### Computed values for crystals of space group Cmmm that contain oxygen: lattice parameter a, band gap, density and lattice parameter b

The table below gives the lattice parameter a, band gap, density and lattice parameter b of 8 crystals of space group Cmmm that contain oxygen, calculated with revTPSS in VASP 6.6.1.

\begin{tabular}{lrrrr}
\hline
crystal & a (Å) & band gap (eV) & density (g/cm³) & b (Å) \\
\hline
SiGeO4 & 6.100 & 2.925 & 5.2 & 6.16 \\
HfSiO4 & 6.351 & 1.891 & 7.3 & 6.53 \\
ZrSiO4 & 6.395 & 1.455 & 4.9 & 6.58 \\
HfSiSn2O8 & 6.560 & 2.161 & 7.0 & 6.62 \\
HfTiO4 & 6.659 & 2.185 & 6.9 & 6.71 \\
HfSnO4 & 6.801 & 2.409 & 8.0 & 6.85 \\
ZrHfO4 & 6.866 & 3.739 & 7.2 & 6.88 \\
MgZnO2 & 7.777 & 1.975 & 4.0 & 7.82 \\
\hline
\end{tabular}

At 7.82 Å, the lattice parameter b of MgZnO2 is the largest in the table. The lattice parameter b of SiGeO4, at 6.16 Å, is the smallest. The order of the crystals by lattice parameter a matches their order by lattice parameter b in every case.